**Table of elastic constant C11, elastic constant C12, elastic constant C33 and volume per atom for crystals of space group I4/mmm**

The table lists the elastic constant C11, elastic constant C12, elastic constant C33 and volume per atom of 15 crystals of space group I4/mmm, as calculated with PET-OMAD-S in UPET 0.3.1.

\begin{tabular}{lrrrr}
\hline
crystal & C11 (GPa) & C12 (GPa) & C33 (GPa) & volume per atom (Å³) \\
\hline
Ba2Sb & 40.33 & 11.10 & 60.2 & 41.226 \\
CaAl2 & 52.93 & 32.58 & 73.8 & 21.788 \\
SrAl2Ag2 & 102.02 & 21.15 & 84.2 & 21.604 \\
Bi2TeO2 & 151.30 & 73.20 & 103.7 & 19.837 \\
CaPd2Ge2 & 138.62 & 47.39 & 150.4 & 18.365 \\
SrPd2P2 & 174.25 & 67.88 & 191.0 & 17.152 \\
CaPd2Si2 & 159.47 & 58.15 & 179.4 & 17.009 \\
Ga4Ag3 & 95.25 & 60.87 & 85.2 & 16.996 \\
AlAg8 & 174.42 & 71.29 & 146.3 & 16.430 \\
Ta2CuRu & 246.49 & 190.08 & 309.4 & 15.001 \\
HfNi2Si2 & 242.47 & 125.13 & 254.6 & 13.257 \\
Ta3NbC4 & 632.21 & 133.02 & 631.8 & 10.962 \\
Sc3GaN4 & 373.36 & 94.85 & 377.4 & 10.774 \\
Sc2AlN3 & 433.16 & 62.02 & 397.1 & 10.326 \\
ZrV2N3 & 454.65 & 249.84 & 426.3 & 9.792 \\
\hline
\end{tabular}

The largest volume per atom in the table is found for Ba2Sb (41.226 Å³), the smallest for ZrV2N3 (9.792 Å³). Crystals with a larger volume per atom tend to have a lower elastic constant C11. An exception is formed by Bi2TeO2 and Ga4Ag3: Bi2TeO2 has the larger volume per atom (19.837 Å³ against 16.996 Å³), yet its elastic constant C11 is higher (151.30 GPa against 95.25 GPa). Crystals that contain nitrogen, 3 in number, average 10.297 Å³ in volume per atom, while the remaining crystals average 19.136 Å³.